**Band gaps across crystals of space group Pm that contain sulfur**

Below you'll find 8 crystals of space group Pm that contain sulfur with their band gaps. These are calculated values. The method was PBEsol, run in GPAW 26.7.0. The mean atomic mass column comes straight from the formula, not from any calculation.

```
crystal         mean atomic mass (u)  band gap (eV)
MgHg5Se3S3                       113            0.0
Mg3HgSeS3                         56            1.4
MgCd5Se3S3                        77            0.9
MgZn5Se3S3                        57            1.5
Pt4Te2Se3S3                      114            0.0
Mg3Cd5Hg2Se8S2                    87            0.4
Zn3HgS4                           66            1.1
CdZnS2                            60            1.2
```

The series MgZn5Se3S3 1.5 eV, MgCd5Se3S3 0.9 eV, MgHg5Se3S3 0.0 eV changes only one element, down the periodic table. The band gap falls throughout. Crystals with a larger band gap mostly have a lower mean atomic mass. It is a tendency, not a strict rule. Against this, MgZn5Se3S3 has a larger band gap than Mg3HgSeS3 (1.5 eV against 1.4 eV). Its mean atomic mass, 57 u, is higher than that of Mg3HgSeS3, 56 u.